The following table presents the density, formation energy, density of states near the Fermi level and mean nearest-neighbour distance of 9 crystals of space group R-3m that contain silver, as calculated with PBE using GPAW.

```
crystal     density (g/cm³)  formation energy (eV/atom)  DOS within 0.2 eV of the Fermi level (states/eV per atom)  mean nearest-neighbour distance (Å)
AlAgTe2               6.488                      −0.213                                                      0.354                                 2.89
La2AlAgAu4           10.916                      −0.629                                                      0.498                                 2.86
LiAg                  5.704                      −0.165                                                      0.330                                 2.81
Li2ZnAg4Pb            8.293                      −0.155                                                      0.276                                 2.73
Al4AgPtRu2            8.860                      −0.556                                                      0.594                                 2.62
Ta2Co3Ag             12.878                       0.146                                                      1.279                                 2.58
Nb2Co3Ag              9.100                       0.168                                                      1.523                                 2.58
AlCu2Ag               7.673                      −0.081                                                      0.280                                 2.56
CoAgAs4               6.928                       0.089                                                      0.448                                 2.52
```

The largest mean nearest-neighbour distance in the table belongs to AlAgTe2, with 2.89 Å. The smallest mean nearest-neighbour distance is that of CoAgAs4, with 2.52 Å. In general, the mean nearest-neighbour distance tends to be smaller where the formation energy is higher. One deviation concerns LiAg and Al4AgPtRu2. The formation energy is higher for LiAg, at −0.165 eV/atom against −0.556 eV/atom, but the mean nearest-neighbour distance of LiAg, 2.81 Å, is larger than that of Al4AgPtRu2, 2.62 Å. A further exception is found for Nb2Co3Ag and CoAgAs4: Nb2Co3Ag has the higher formation energy of the two (0.168 eV/atom against 0.089 eV/atom), yet its mean nearest-neighbour distance of 2.58 Å is larger than that of CoAgAs4 (2.52 Å).